Calculated mean nearest-neighbour distance, work function and surface energy of films that contain aluminium

The table below gives the calculated mean nearest-neighbour distance, work function and surface energy of 9 films that contain aluminium, obtained with r2SCAN in VASP.

```
crystal	crystal structure	film	mean nearest-neighbour distance (Å)	work function (eV)	surface energy (J/m²)
NbAlRu2(110)	P4/mmm	6.5 Å	2.5976	4.66	2.5
AlB2(11-20)	P6/mmm	9.0 Å	1.9114	4.87	2.2
AlNi(100)	C2/m	5.3 Å	2.4341	4.52	2.1
TiAl2(001)	I4_1/amd	12.1 Å	2.7235	4.35	1.7
Al2Pd(311)	antifluorite	8.9 Å	2.4968	4.36	1.7
AlCuAg(100)	I4mm	7.8 Å	2.5463	4.11	1.4
Al2Cu(11-20)	CdI2 type	5.7 Å	2.4654	4.48	1.2
Al2Ni(100)	C2/m	19.2 Å	2.4812	4.49	1.1
Al3Cu(111)	Cu3Au type	6.7 Å	2.6846	4.14	0.8
```

Crystals with a higher surface energy tend to have a larger work function as well. Compare TiAl2(001) and Al2Ni(100): 1.7 J/m² against 1.1 J/m² for the surface energy, but 4.35 eV against 4.49 eV for the work function, so the work function of TiAl2(001) is smaller despite its higher surface energy. AlB2(11-20) has the largest work function in the table (4.87 eV), and AlCuAg(100) the smallest work function (4.11 eV). Averaged over the 3 crystals that contain copper, the work function is 4.24 eV. For the others it is 4.54 eV.